Calculated maximum atomic spin moments for crystals of 5 elements

For 14 crystals of 5 elements the calculated maximum atomic spin moments are given below. The calculations used PBE and were run in CP2K. The structures used here come from earlier relaxations with PBEsol. The mean atomic mass needs no calculation, since it follows from the formula of each crystal.

| crystal | mean atomic mass (u) | max. spin moment of an atom (μB) |
|---|---|---|
| Na3MnAsCO7 (P2_1/m) | 24.8 | 4.8 |
| Mg2Cu2SiGeO8 (Imm2) | 28.9 | 0.7 |
| TiZnNi3SiO8 (R3m) | 31.8 | 1.6 |
| TiZn2Ni2SiO8 (Imm2) | 32.3 | 1.6 |
| TiNbVWO8 (Pm) | 42.0 | 1.8 |
| LaScFeBiO6 (R3) | 54.5 | 4.1 |
| SrCaHfIrO6 (I-4) | 59.4 | 0.6 |
| ZrHfCoNi3Si4 (P2) | 61.7 | 0.6 |
| ZrHfCo2Ni2Si4 (C222) | 61.7 | 0.5 |
| CaRuPbBiO6 (F-43m) | 65.3 | 0.0 |
| Nb2Co2NiPtSi4 (C222) | 67.0 | 0.3 |
| HfTiNb4Mn2P4 (Pm) | 69.3 | 2.3 |
| Co2NiPtSi2Ge2 (P4mm) | 71.6 | 0.0 |
| VNi2Pd3SiGe2 (Pm) | 73.4 | 0.0 |

Among the 8 crystals that contain silicon, the mean maximum atomic spin moment is 0.7 μB, compared with 2.3 μB for the remaining ones. On the whole, the maximum atomic spin moment falls as the mean atomic mass rises: where the mean atomic mass is higher, the maximum atomic spin moment is mostly smaller. Compare HfTiNb4Mn2P4 and SrCaHfIrO6: mean atomic mass 69.3 u and 59.4 u, maximum atomic spin moment 2.3 μB and 0.6 μB. Here the crystal with the higher mean atomic mass has the larger maximum atomic spin moment, against the trend.